## Density, Poisson's ratio and Young's modulus of crystals that contain nickel

In this table, 9 crystals that contain nickel appear with their density, Poisson's ratio and Young's modulus. None of the numbers were measured. All were calculated with PET-OMat-S in UPET.

```
crystal        structure  density (g/cm³)  Poisson's ratio  Young's modulus (GPa)
Co3NiRu              R3m            9.617            0.276                 265.96
Co3Ni2Pt3           Pmm2           14.280            0.277                 224.09
Al5CoNi2PtRu        Amm2            7.861            0.318                 187.28
TiAl3Ni4           Im-3m            6.066            0.325                 163.72
Al4Ni3Rh           Im-3m            6.424            0.348                 149.43
Al2In7Ni6             R3            7.762            0.289                 126.83
Hf2TiNiSi4            Pm            7.591            0.327                 116.89
Al2NiRh          Heusler            6.938            0.395                 107.39
NiAg3         Cu3Au type            9.944            0.367                  86.04
```

As a tendency, Young's modulus drops as Poisson's ratio grows. Entries with a higher Poisson's ratio generally show a lower Young's modulus. For TiAl3Ni4 and Al2In7Ni6 the tendency is reversed: Poisson's ratio 0.325 against 0.289, Young's modulus 163.72 GPa against 126.83 GPa, so TiAl3Ni4 has the higher Poisson's ratio but the higher Young's modulus.

The 3 crystals that contain cobalt have a mean Young's modulus of 225.78 GPa. For the others, the mean is 125.05 GPa. At the top end of the Young's modulus range stands Co3NiRu with 265.96 GPa. The bottom end is NiAg3 with 86.04 GPa.